**Young's modulus and mean nearest-neighbour distance of crystals that contain titanium: calculated values**

The table lists the calculated Young's modulus and mean nearest-neighbour distance of 13 crystals that contain titanium, obtained at the PET-OMAD-S level with UPET.

```json
[
  {"crystal": "TiNb2Al (P4/mmm)", "Young's modulus (GPa)": 65.22, "mean nearest-neighbour distance (Å)": 2.80},
  {"crystal": "Hf5Ti5Nb2 (Pc)", "Young's modulus (GPa)": 59.93, "mean nearest-neighbour distance (Å)": 2.75},
  {"crystal": "TiAl4Mo (Amm2)", "Young's modulus (GPa)": 185.36, "mean nearest-neighbour distance (Å)": 2.68},
  {"crystal": "ZrHfTi2Si4Ge4 (C222)", "Young's modulus (GPa)": 211.03, "mean nearest-neighbour distance (Å)": 2.63},
  {"crystal": "TiSn3Te2Se2S4 (C2/m)", "Young's modulus (GPa)": 45.26, "mean nearest-neighbour distance (Å)": 2.58},
  {"crystal": "Ti2NbVSi4 (Pmmm)", "Young's modulus (GPa)": 135.52, "mean nearest-neighbour distance (Å)": 2.53},
  {"crystal": "TiAlCu2 (P4mm)", "Young's modulus (GPa)": 98.30, "mean nearest-neighbour distance (Å)": 2.53},
  {"crystal": "Ti5Se3S (Cm)", "Young's modulus (GPa)": 128.63, "mean nearest-neighbour distance (Å)": 2.50},
  {"crystal": "Hf3TiN4 (Pm-3m)", "Young's modulus (GPa)": 386.37, "mean nearest-neighbour distance (Å)": 2.22},
  {"crystal": "HfTi2N3 (P-3m1)", "Young's modulus (GPa)": 385.87, "mean nearest-neighbour distance (Å)": 2.14},
  {"crystal": "Ba2ZrTiO6 (Amm2)", "Young's modulus (GPa)": 206.25, "mean nearest-neighbour distance (Å)": 2.12},
  {"crystal": "Ti2W2CN (Imm2)", "Young's modulus (GPa)": 248.08, "mean nearest-neighbour distance (Å)": 2.04},
  {"crystal": "TiMoN (I-4m2)", "Young's modulus (GPa)": 270.21, "mean nearest-neighbour distance (Å)": 2.03}
]
```

Among these crystals, TiNb2Al had the largest mean nearest-neighbour distance, at 2.80 Å, and TiMoN the smallest, at 2.03 Å. Where the mean nearest-neighbour distance was larger, the Young's modulus was usually lower. A counterexample came from ZrHfTi2Si4Ge4 and Ti5Se3S: with 2.63 Å the mean nearest-neighbour distance of ZrHfTi2Si4Ge4 was larger than the 2.50 Å of Ti5Se3S, but its Young's modulus of 211.03 GPa was higher than 128.63 GPa. Although the mean nearest-neighbour distance of HfTi2N3 (2.14 Å) was close to that of Ba2ZrTiO6 (2.12 Å), their Young's moduli differed markedly, at 385.87 GPa and 206.25 GPa.